### Crystals of three elements: heat capacity at 300 K and formation energy

For 11 crystals of three elements, the heat capacity at 300 K and formation energy were calculated with PET-OMAD-S, using UPET 0.3.1, and the results are collected in the following table.

| crystal | structure | isobaric heat capacity at 300 K (J/(K·mol of atoms)) | formation energy (eV/atom) |
|---|---|---|---|
| MgAuSn | half-Heusler | 24.70 | -0.4721 |
| Al2SbAs | P-4m2 | 22.53 | -0.2488 |
| Al2SbP | P-4m2 | 21.93 | -0.2840 |
| Al2GaSb3 | P3m1 | 23.16 | -0.1182 |
| Ga2AsP | I-42d | 22.68 | -0.3560 |
| LuInPd2 | Heusler | 25.36 | -0.8130 |
| ScInAg2 | Heusler | 24.97 | -0.3593 |
| Hf2TaC3 | P-3m1 | 18.81 | -0.9529 |
| TaNbC2 | R-3m | 18.91 | -0.6643 |
| Nb2AsC | P6_3/mmc | 20.89 | -0.7318 |
| GaIn2P3 | I-4m2 | 22.50 | -0.2503 |

The table offers no clear connection between the heat capacity at 300 K of a crystal and its formation energy. A mean formation energy of -0.7830 eV/atom is found for the 3 crystals that contain carbon, as against -0.3627 eV/atom for the rest of the table. The formation energy ranges from -0.9529 eV/atom for Hf2TaC3 to -0.1182 eV/atom for Al2GaSb3.